## The maximum shift of a host atom and maximum gap near the Fermi level of point defects in crystals that contain molybdenum

Below are calculated values for 8 point defects in crystals that contain molybdenum. The table gives the maximum shift of a host atom and maximum gap near the Fermi level, computed with PBE+D3(BJ) in the unnamed code.

| crystal | crystal structure | defect | max. shift of a host atom (Å) | max. gap near the Fermi level (eV) |
|---|---|---|---|---|
| Mo4SeS7 | P3m1 | S-on-Se antisite, cell of 48 atoms | 0.023 | 0.7 |
| WMoSe2S2 | P-6m2 | Se-on-S antisite, cell of 24 atoms | 0.026 | 0.8 |
| WMoS4 | P-6m2 | S vacancy (next to 3 W), +2.25% biaxial strain in the (0001) plane, cell of 23 atoms | 0.043 | 0.3 |
| MoSe2 | P6_3/mmc | H interstitial, cell of 25 atoms | 0.053 | 0.5 |
| WMoSe4 | P-6m2 | Se vacancy (next to 3 Mo), cell of 23 atoms | 0.055 | 0.2 |
| Mo2Te2SeS | P3m1 | Te-on-S antisite, cell of 24 atoms | 0.092 | 0.4 |
| WMoSeS3 | P3m1 | O interstitial, cell of 25 atoms | 0.748 | 0.6 |
| MoS2 | P6_3/mmc | O interstitial, cell of 25 atoms | 0.749 | 0.7 |

At the top of the range in maximum shift of a host atom is the O interstitial in MoS2, with 0.749 Å. At the bottom is the S-on-Se antisite in Mo4SeS7, with 0.023 Å. Here the maximum shift of a host atom and the maximum gap near the Fermi level seem unrelated. Neither tracks the other in a clear way.